Values of volume per atom and formation energy are given for 11 crystals of space group P4mm. They were obtained from SevenNet-l3i5 calculations run in SevenNet 0.13.0.

```
crystal     volume per atom (Å³)  formation energy (eV/atom)
MnCdFePb                    18.3                       0.483
CdFeCoPb                    17.0                       0.463
Cu8Sb3As                    16.0                       0.018
Pd3PtSi4                    14.6                      -0.493
Co8Sb3As                    13.9                      -0.031
Zn2Ni2AsP                   13.6                      -0.113
TiAlNiRu                    13.6                      -0.635
BaSrTiSnO6                  13.5                      -2.647
Al3NiCuPt                   13.4                      -0.625
Hf3Ti5N8                    10.5                      -1.757
HfTiRu2O8                    9.9                      -1.896
```

The volume per atom ranges from 9.9 Å³ for HfTiRu2O8 to 18.3 Å³ for MnCdFePb. A higher formation energy mostly goes with a larger volume per atom in these crystals. The trend does not hold for Hf3Ti5N8 relative to BaSrTiSnO6: formation energy -1.757 eV/atom against -2.647 eV/atom, volume per atom 10.5 Å³ against 13.5 Å³. The crystal with the higher formation energy thus has the smaller volume per atom.

Such calculations leave open whether all of these crystals can be made. A part of them exists only on paper.